The formation energy and volume per atom given below for 9 crystals of space group P4mm were obtained from PBE calculations performed with the unnamed plane-wave code.

| crystal | formation energy (eV/atom) | volume per atom (Å³) |
|---|---|---|
| FeCo2Pd | 0.0172 | 12.40 |
| LiTi2Ag | -0.0317 | 17.40 |
| NbCrW2As2 | -0.0463 | 15.95 |
| NbCr2RuN2 | -0.2097 | 10.95 |
| AuBiO2 | -0.3027 | 16.51 |
| ScZr3Al12 | -0.4765 | 17.49 |
| AgBiO2 | -0.5513 | 16.42 |
| CuBiO2 | -0.6792 | 15.14 |
| Hf2CrWN2 | -1.0746 | 12.67 |

ScZr3Al12 shows the largest volume per atom of all entries, 17.49 Å³. At the other end of the range lies NbCr2RuN2, with 10.95 Å³. We find no consistent trend linking the volume per atom to the formation energy among the entries listed. Averaged over the 3 crystals that contain chromium, the volume per atom is 13.19 Å³. For the other crystals the average is 15.89 Å³.

The densities reported here may be slightly low, as PBE usually yields volumes a little larger than measured.